Table of Drude plasma energy, formation energy and basal-plane product of resistivity and mean free path for crystals of space group P6/mmm

Listed below are the Drude plasma energy, formation energy and basal-plane product of resistivity and mean free path of 12 crystals of space group P6/mmm. The numbers come from calculations with PBEsol as the method and the unnamed code as the code.

| crystal | Drude plasma energy (eV) | formation energy (eV/atom) | basal-plane product of resistivity and mean free path (×10⁻¹⁶ Ω m²) |
|---|---|---|---|
| AlP2 | 11.410 | 0.2733 | 4.697 |
| BaLi5 | 3.404 | 0.0204 | 31.391 |
| CaCu5 | 6.578 | -0.1044 | 11.292 |
| Al2Mo | 4.990 | -0.1346 | 10.566 |
| CoSn | 4.315 | -0.1648 | 65.863 |
| SrZn5 | 5.994 | -0.2060 | 12.967 |
| In2Ni3Sn | 5.007 | -0.2466 | 16.811 |
| BaSn5 | 5.353 | -0.2738 | 15.724 |
| CaPt5 | 5.041 | -0.5007 | 14.270 |
| SrGa2 | 3.895 | -0.5185 | 16.344 |
| YPt5 | 5.306 | -0.6613 | 12.334 |
| LaGa2 | 3.898 | -0.7223 | 15.494 |

The Drude plasma energy spans from 3.404 eV for BaLi5 to 11.410 eV for AlP2. In most pairs of crystals, the one with the higher Drude plasma energy has the smaller basal-plane product of resistivity and mean free path. The tendency does not hold for BaSn5 compared with Al2Mo. With 5.353 eV its Drude plasma energy is higher than the 4.990 eV of Al2Mo, while its basal-plane product of resistivity and mean free path of 15.724 ×10⁻¹⁶ Ω m² is larger than 10.566 ×10⁻¹⁶ Ω m².